### Calculated distance to the site's neighbours and change in volume per atom of point defects in crystals that contain carbon

For 15 point defects in crystals that contain carbon, the distance to the site's neighbours and change in volume per atom were calculated with PET-OMat-S using UPET, and the results are collected below.

| crystal | crystal structure | defect | mean distance to neighbours (Å) | change in volume (%) |
|---|---|---|---|---|
| Si3SnC4 | Amm2 | As-doped, cell of 32 atoms | 2.29 | 4.392 |
| TiSi4C5 | R3m | Sb-doped, cell of 40 atoms | 2.09 | 2.190 |
| Hf3Al2WC2 | P3m1 | 12.5% Si | 2.43 | 3.433 |
| Na2PdC2 | P-3m1 | Rh-doped, cell of 30 atoms | 1.98 | -0.215 |
| TiTa3C4 | Pm-3m | 12.5% W | 2.24 | 0.040 |
| MgCN2 | R-3m | Ag-doped, cell of 64 atoms | 2.44 | 1.497 |
| TiNbCN | P3m1 | 25% B | 2.26 | 1.299 |
| Si4GeSnC4 | R3m | 25% B | 2.03 | 4.654 |
| Ti5Al2C3 | R-3m | Hf-doped, cell of 40 atoms | 2.25 | 1.169 |
| Ti3Al2W3C4 | P-3m1 | 16.7% Zr | 2.32 | 2.266 |
| Na2MgC2O6 | R-3 | B-doped, cell of 44 atoms | 1.38 | 1.165 |
| NbSi3C4 | P3m1 | N-doped, cell of 32 atoms | 1.89 | -0.783 |
| GeSn6C5 | P3m1 | Al-doped, cell of 36 atoms | 1.93 | -1.748 |
| TiTaAlC | P-3m1 | Si-doped, cell of 32 atoms | 2.96 | -0.825 |
| TiMoCS | P-6m2 | 12.5% P | 2.49 | -0.026 |

Compared across the table, distance to the site's neighbours and change in volume per atom follow no evident pattern. Of all entries, Si-doped TiTaAlC has the largest distance to the site's neighbours, at 2.96 Å, and B-doped Na2MgC2O6 the smallest distance to the site's neighbours, at 1.38 Å. A mean distance to the site's neighbours of 2.49 Å holds for the 4 crystals that contain aluminium, compared with 2.09 Å for the remaining ones.